Below you'll find the ionisation energy and minimum direct gap of 6 films that contain silicon. Everything was calculated in VASP 6.6.1 at the BLYP level. All structures had already been relaxed with PBE before these calculations.

```
crystal       crystal structure              film  ionisation energy (eV)  minimum direct gap (eV)
Si2Ge(001)                 C2/c  12.9 Å, H-capped                   4.335                    0.849
Si2C(100)                  Imm2             9.7 Å                   5.126                    0.805
SiGe5(11-20)               P3m1   8.1 Å, H-capped                   4.355                    1.327
SiGe(010)                    Cm   4.0 Å, H-capped                   4.855                    2.128
SiO2(100)              P4_12_12            10.2 Å                   6.973                    2.239
SiC(10-10)               P6_3mc  10.7 Å, H-capped                   4.845                    2.859
```

There's no obvious trend connecting ionisation energy with minimum direct gap in these data. The range of minimum direct gap runs from 0.805 eV for Si2C(100) up to 2.859 eV for SiC(10-10).